### Calculated minimum direct gap and density, crystals that contain antimony

Runs in VASP with MS2 gave the minimum direct gap and density of the 10 crystals that contain antimony listed in the table. The mean atomic mass in the table was not calculated in these runs. It follows from the formula.

| crystal | structure | minimum direct gap (eV) | density (g/cm³) | mean atomic mass (u) |
|---|---|---|---|---|
| Li2TaSbO6 | P4/m | 3.074 | 6.1 | 41.26 |
| PbSb2O6 | P-31m | 2.553 | 6.9 | 60.75 |
| AlGaSbP | Pmm2 | 0.611 | 4.3 | 62.36 |
| Mg3Sb2 | P-3m1 | 1.424 | 4.1 | 63.29 |
| CaMg2Sb2 | P-3m1 | 1.745 | 3.9 | 66.44 |
| AlGaSbAs | I2_12_12_1 | 1.150 | 4.8 | 73.35 |
| AlSb | zinc blende | 2.244 | 4.2 | 74.37 |
| AlSb | wurtzite | 1.445 | 4.2 | 74.37 |
| GaSb | zinc blende | 0.372 | 5.6 | 95.74 |
| InAlSb2 | R3m | 0.852 | 5.0 | 96.33 |

In this table, knowing the density of a crystal said little about its mean atomic mass. Of the crystals in the table, PbSb2O6 had the highest density (6.9 g/cm³) and CaMg2Sb2 the lowest density (3.9 g/cm³). Not all of these crystals have necessarily been made. Some exist only on paper, and the calculations did not decide the question.